### Surface energy and mean nearest-neighbour distance of films that contain aluminium

Below are 11 films that contain aluminium with their surface energy and mean nearest-neighbour distance. All values were calculated with PBE using VASP.

\begin{tabular}{lrrrr}
\hline
crystal & crystal structure & film & surface energy (J/m²) & mean nearest-neighbour distance (Å) \\
\hline
AlGaSbAs(11-20) & P3m1 & 6.3 Å & 0.5 & 2.524 \\
RbAlO2(100) & Pna2\_1 & 8.5 Å & 0.6 & 2.000 \\
Al2GaAs3(100) & I-4m2 & 10.0 Å & 0.7 & 2.467 \\
AlAg(001) & I4\_1/amd & 12.5 Å & 1.0 & 2.858 \\
AlGaO3(0001) & R-3 & 4.5 Å & 1.0 & 1.825 \\
Al3CuPt(11-20) & P3m1 & 8.5 Å & 1.2 & 2.499 \\
LaAlO3(100) & I4/mcm & 10.8 Å & 1.2 & 1.986 \\
BeAl2Ni3(010) & Cmmm & 18.0 Å & 1.4 & 2.356 \\
Al3Rh(110) & P4/mmm & 10.1 Å & 1.5 & 2.629 \\
Al2CoNi2(010) & Imm2 & 5.3 Å & 2.0 & 2.434 \\
ScAlN2(11-20) & R-3m & 6.1 Å & 2.3 & 1.938 \\
\hline
\end{tabular}

The largest mean nearest-neighbour distance in the table belongs to AlAg(001) (2.858 Å), the smallest to AlGaO3(0001) (1.825 Å). Knowing the mean nearest-neighbour distance of a crystal in this table says little about its surface energy. Al2GaAs3(100) (mean nearest-neighbour distance 2.467 Å) and Al2CoNi2(010) (mean nearest-neighbour distance 2.434 Å) are close in mean nearest-neighbour distance but differ clearly in surface energy, 0.7 J/m² against 2.0 J/m².